# Computed maximum zone-centre phonon frequency without LO shift, density and mean nearest-neighbour distance for a set of crystals that contain hafnium

Below we give the maximum zone-centre phonon frequency without LO shift, density and mean nearest-neighbour distance for 15 crystals that contain hafnium, as calculated with PET-OMat-S in UPET.

\begin{tabular}{lrrrr}
\hline
crystal & structure & max. phonon at Γ, no LO shift (cm⁻¹) & density (g/cm³) & mean nearest-neighbour distance (Å) \\
\hline
HfO2 & Pca2\_1 & 718.44 & 10.358 & 2.0697 \\
HfNb2CN2 & Imm2 & 637.81 & 9.742 & 2.2181 \\
HfNiSi2 & Pmm2 & 471.48 & 8.150 & 2.4508 \\
ZrHfSi8C10 & Cm & 843.48 & 4.428 & 1.9179 \\
ScHfMn4 & F-43m & 310.61 & 8.768 & 2.5968 \\
HfMoO5 & C2/m & 907.58 & 5.764 & 1.8805 \\
LaHfCoAu & Amm2 & 152.09 & 11.231 & 2.6240 \\
HfNb2C & P6\_3/mmc & 578.65 & 9.556 & 2.4403 \\
Hf2Nb3N5 & R-3m & 531.78 & 10.366 & 2.2300 \\
ZrHf2CrC4 & C2/m & 693.54 & 9.699 & 2.2323 \\
Zr3HfN4 & Cmmm & 490.99 & 8.776 & 2.2721 \\
HfMoN2 & P-3m1 & 509.10 & 11.372 & 2.2343 \\
Hf3Ge3N8 & P-6 & 834.06 & 6.878 & 1.9186 \\
HfSnPb2S6 & Pmm2 & 390.38 & 5.487 & 2.5252 \\
HfPtSn & half-Heusler & 161.84 & 12.596 & 2.7623 \\
\hline
\end{tabular}

Of all entries, HfPtSn shows the largest mean nearest-neighbour distance, at 2.7623 Å, while HfMoO5 shows the smallest mean nearest-neighbour distance, at 1.8805 Å. The mean nearest-neighbour distance and the maximum zone-centre phonon frequency without LO shift run in opposite directions: where the mean nearest-neighbour distance is larger, the maximum zone-centre phonon frequency without LO shift is usually lower. Compared with HfMoN2, HfNb2C has a larger mean nearest-neighbour distance (2.4403 Å against 2.2343 Å), yet a higher maximum zone-centre phonon frequency without LO shift (578.65 cm⁻¹ against 509.10 cm⁻¹), contrary to the trend.